Calculated volumes per atom of crystals that contain gallium

I calculated the volumes per atom of 16 crystals that contain gallium with PBE, using VASP 6.6.1, and collected the results in the table below. Unlike the other columns, the mean atomic mass needs no calculation beyond the formula.

| crystal | structure | mean atomic mass (u) | volume per atom (Å³) |
|---|---|---|---|
| Ga2In2Sb3As | Cm | 101.16 | 31.5 |
| Al2Ga3InSb6 | Cm | 92.38 | 31.1 |
| Ga2In2Sb2AsP | Pm | 89.81 | 29.0 |
| Al6GaBSb8 | P-42m | 76.03 | 28.6 |
| Ga3BiSbP | Imm2 | 95.15 | 27.8 |
| GaAuTe2 | Cmmm | 130.47 | 24.9 |
| AlGa3AsP3 | R3m | 50.50 | 21.5 |
| Ca7Mn4Ga13 | Pm | 58.61 | 21.4 |
| Sm4Ga16Co3 | P4/mmm | 82.34 | 18.1 |
| Ga3SbN2 | P3m1 | 59.82 | 17.0 |
| Nd2Ga9Co3 | Cmcm | 78.06 | 16.5 |
| Ga5AsPN3 | Cm | 49.65 | 15.3 |
| GaIn2N3 | Cm | 56.90 | 14.6 |
| Ga2CoPd4 | Pnma | 89.15 | 14.5 |
| Cr5Ga2B3 | R-3m | 43.19 | 11.0 |
| Ga2O3 | R-3 | 37.49 | 10.6 |

I see a tendency for crystals with a higher mean atomic mass to have a larger volume per atom too, with some exceptions. Ga2CoPd4 has a higher mean atomic mass than AlGa3AsP3 (89.15 u against 50.50 u), yet its volume per atom is smaller (14.5 Å³ against 21.5 Å³). The mean volume per atom comes to 27.5 Å³ over the 6 crystals that contain antimony, and to 16.8 Å³ over all others.

PBE usually gives volumes slightly larger than measured ones, and so densities that are slightly too low.